## Crystals of space group Pmm2: calculated density of states near the Fermi level and mean nearest-neighbour distance

Here are the density of states near the Fermi level and mean nearest-neighbour distance I calculated for 16 crystals of space group Pmm2, using PBEsol as implemented in Quantum ESPRESSO. Unlike the other columns, the mean atomic mass was not calculated but simply taken from the formula.

```
crystal      DOS within 0.2 eV of the Fermi level (states/eV per atom)  mean nearest-neighbour distance (Å)  mean atomic mass (u)
Ni3Ir                                                             1.61                                2.505                  92.1
NiIrRu2                                                           1.19                                2.576                 113.3
Fe2Ni3PdPt2                                                       0.82                                2.557                  98.0
PdPt3Mo2                                                          0.61                                2.710                 147.3
TaRuP2                                                            0.47                                2.439                  86.0
Ta2NbRuN4                                                         0.39                                2.134                  76.5
ZnPdPb2                                                           0.38                                2.741                 146.5
HfSiC2                                                            0.37                                1.827                  57.6
Au3Pd                                                             0.34                                2.806                 174.3
AgAu3                                                             0.32                                2.851                 174.7
Ag2AuSn                                                           0.29                                2.869                 132.9
InAu3                                                             0.28                                2.878                 176.4
Al3Ir                                                             0.24                                2.650                  68.3
ZrMoN2                                                            0.11                                2.195                  53.8
Ge5C3                                                             0.11                                2.049                  49.9
TiMoN2                                                            0.08                                2.128                  43.0
```

- The largest mean nearest-neighbour distance belongs to InAu3 and the smallest mean nearest-neighbour distance belongs to HfSiC2, with values of 2.878 Å and 1.827 Å.
- The mean atomic mass and the mean nearest-neighbour distance broadly go together here, so that a higher mean atomic mass usually comes with a larger mean nearest-neighbour distance.
- Not every pair fits, though. Ni3Ir has a mean atomic mass of 92.1 u and Al3Ir one of 68.3 u, so Ni3Ir is the one with the higher mean atomic mass, and still its mean nearest-neighbour distance of 2.505 Å is smaller than the 2.650 Å of Al3Ir.